Computed values for crystals of two elements: minimum optical phonon frequency, maximum zone-centre phonon frequency without LO shift and band gap

For 11 crystals of two elements, the minimum optical phonon frequency, maximum zone-centre phonon frequency without LO shift and band gap were calculated with rev-vdW-DF2 using VASP, and the results are collected in the following table.

| crystal | structure | min. optical phonon at Γ (cm⁻¹) | max. phonon at Γ, no LO shift (cm⁻¹) | band gap (eV) |
|---|---|---|---|---|
| PtTe2 | CdI2 type | 100.18 | 163.98 | 0.000 |
| ReTe2 | Pa-3 | 35.71 | 176.74 | 0.000 |
| FeBr2 | rutile | −28.18 | 193.00 | 0.000 |
| HgCl2 | R-3m | 66.41 | 210.13 | 1.836 |
| InSe | P-6m2 | 13.65 | 218.41 | 0.149 |
| NiCl2 | CdI2 type | 170.45 | 261.12 | 0.805 |
| GeSe2 | CdI2 type | 106.99 | 263.72 | 0.000 |
| GaSe | C2/m | 93.85 | 289.70 | 0.507 |
| PtS2 | CdI2 type | 289.31 | 325.96 | 0.208 |
| SiI3 | C2/m | 21.51 | 482.34 | 2.366 |
| SiBr3 | C2/m | 22.88 | 533.31 | 3.783 |

The band gap and the maximum zone-centre phonon frequency without LO shift tend to rise together: most crystals with a larger band gap also have a higher maximum zone-centre phonon frequency without LO shift. A case that does not fit is that of HgCl2 and GeSe2. The band gap is 1.836 eV for HgCl2 and 0.000 eV for GeSe2, and the maximum zone-centre phonon frequency without LO shift is 210.13 cm⁻¹ and 263.72 cm⁻¹, so the crystal with the larger band gap here has the lower maximum zone-centre phonon frequency without LO shift. NiCl2 also departs from the tendency. Its band gap of 0.805 eV is larger than the 0.208 eV of PtS2, yet its maximum zone-centre phonon frequency without LO shift, 261.12 cm⁻¹, is lower than that of PtS2, which is 325.96 cm⁻¹.

In the table of phonon frequencies, a negative value stands for an imaginary frequency. An imaginary frequency means that the structure is not stable in this form.